Computed band gaps for crystals that contain gallium

We calculated the band gaps of 10 crystals that contain gallium with LDA, using SIESTA, and list them in the following table. All calculations used structures relaxed beforehand with PBE+D3(BJ). The mean atomic mass is taken from the formulas. It is not an output of the calculations.

| crystal | structure | mean atomic mass (u) | band gap (eV) |
|---|---|---|---|
| Ga2TeSe | P-6m2 | 87 | 0.251 |
| GaTe | P6_3/mmc | 99 | 0.000 |
| GaTlTeSe | R3m | 120 | 0.000 |
| GaInSe2 | P-3m1 | 86 | 0.214 |
| AlGaB2N4 | P-6m2 | 22 | 2.140 |
| Ga3InSe2S2 | P3m1 | 68 | 0.758 |
| AlGa2N3 | P3m1 | 35 | 2.078 |
| Li2Ga2Se3S | P3m1 | 53 | 0.000 |
| GaAgSeS | Pm | 72 | 0.000 |
| Ga2Ag2TeSe3 | P3m1 | 90 | 0.000 |

The 7 crystals that contain selenium have a mean band gap of 0.175 eV, the others one of 1.406 eV. A higher mean atomic mass mostly goes with a smaller band gap, though not in every case. Exceptions exist. One is Ga2TeSe, whose mean atomic mass of 87 u is higher than the 53 u of Li2Ga2Se3S, while its band gap of 0.251 eV is larger than the 0.000 eV of Li2Ga2Se3S.